The change in volume per atom and distance to the site's neighbours given here for 11 point defects in crystals that contain carbon were obtained by calculation, with GFN1-xTB as the method and tblite as the code.

\begin{tabular}{lrrrr}
\hline
crystal & crystal structure & defect & change in volume (\%) & mean distance to neighbours (Å) \\
\hline
Ti2CN & Cmmm & 6.25\% Sn & -1.47 & 2.13 \\
Ge3C & Cm & 11.1\% Al & -0.71 & 2.11 \\
TiC & rock salt & Cl-doped, cell of 54 atoms & 1.83 & 2.33 \\
Ti6CN5 & Cmmm & Pb-doped, cell of 24 atoms & 3.49 & 2.38 \\
Ti8CN7 & Cmmm & 14.3\% P & 9.27 & 2.30 \\
Ti4GeC3 & P-43m & P-doped, cell of 32 atoms & -1.83 & 2.39 \\
C & P6\_3/mmc & P-doped, cell of 48 atoms & 3.60 & 1.73 \\
Si7SnC8 & Pm & 12.5\% N & -0.70 & 1.94 \\
Ti3CN2 & C2/m & As-doped, cell of 36 atoms & 2.56 & 2.39 \\
GeC & P3m1 & Al-doped, cell of 30 atoms & 0.25 & 2.05 \\
SiC & P6\_3mc & 6.25\% N, −1.5\% biaxial strain in the (0001) plane & 0.02 & 1.91 \\
\hline
\end{tabular}

Among all entries, Ti8CN7 with 14.3% P shows the largest change in volume per atom and P-doped Ti4GeC3 the smallest change in volume per atom, with values of 9.27 % and -1.83 % respectively. The distance to the site's neighbours gives little indication of the change in volume per atom here, since the two do not follow each other in any clear way.